This table gives the Young's modulus, elastic constant C44 and density of states near the Fermi level of 7 crystals of two elements. All values were calculated with PBEsol using VASP.

| crystal | structure | Young's modulus (GPa) | C44 (GPa) | DOS within 0.2 eV of the Fermi level (states/eV per atom) |
|---|---|---|---|---|
| CdTe | NiAs type | 31.6 | 9 | 0.22 |
| Li3Hg | Cu3Au type | 35.2 | 22 | 0.37 |
| OsO3 | ReO3 type | 318.3 | 67 | 0.39 |
| NbW2 | I4/mmm | 321.1 | 112 | 0.39 |
| W3Si | Pm-3n | 384.9 | 122 | 0.43 |
| CuMo3 | Cu3Au type | 225.5 | 156 | 0.58 |
| Co3W | Cu3Au type | 425.7 | 208 | 0.76 |

The density of states near the Fermi level ranges from 0.22 states/eV per atom for CdTe to 0.76 states/eV per atom for Co3W. The elastic constant C44 and the density of states near the Fermi level mostly rise together in this table: a higher elastic constant C44 usually goes with a higher density of states near the Fermi level.